**Data set: volume per atom and formation energy of crystals that contain arsenic**

We calculate the volume per atom and formation energy of 16 crystals that contain arsenic with r2SCAN, running GPAW 26.7.0, and collect the results in this table. The calculations do not produce the mean atomic mass. We compute it from the formula.

```
crystal,structure,volume per atom (Å³),formation energy (eV/atom),mean atomic mass (u)
In2BiAs,P-4m2,33.078,-0.20,128.4
GaIn3Sb2As2,P3m1,30.300,-0.25,100.9
Ga2In2Sb3As,Pm,30.166,-0.27,101.2
AlIn3Sb2As2,C2,30.018,-0.34,95.6
Ga4Sb3As,I-42m,27.148,-0.28,89.9
AlIn5As3P3,Cm,26.013,-0.42,76.6
Ga3InSbAs3,Cm,25.685,-0.37,83.8
Hg2GeSnAs2P2,C2,25.478,-0.02,100.5
Cd2AsBr,P-6m2,25.319,-0.37,94.9
Ga5InAs6,P3m1,23.770,-0.43,76.1
Ga8As7P,Cm,22.584,-0.46,69.6
Al4As3P,P-43m,22.332,-0.66,45.5
AlInBAs3,Cm,21.047,-0.21,62.9
Sc4As3P,Pm-3m,20.107,-1.64,54.4
PdAs2,Pa-3,18.275,-0.35,85.4
AlAs,NiAs type,18.141,-0.31,51.0
```

As a rule, though not without exceptions, the formation energy is higher where the mean atomic mass is higher. Cd2AsBr and AlInBAs3 run against this tendency: Cd2AsBr has the higher mean atomic mass (94.9 u against 62.9 u), yet its formation energy is lower (−0.37 eV/atom against −0.21 eV/atom). AlIn5As3P3 also breaks the tendency: its mean atomic mass of 76.6 u is higher than the 51.0 u of AlAs, yet its formation energy of −0.42 eV/atom is lower than the −0.31 eV/atom of AlAs. Hg2GeSnAs2P2 has the highest formation energy in the table, at −0.02 eV/atom, and Sc4As3P has the lowest, at −1.64 eV/atom.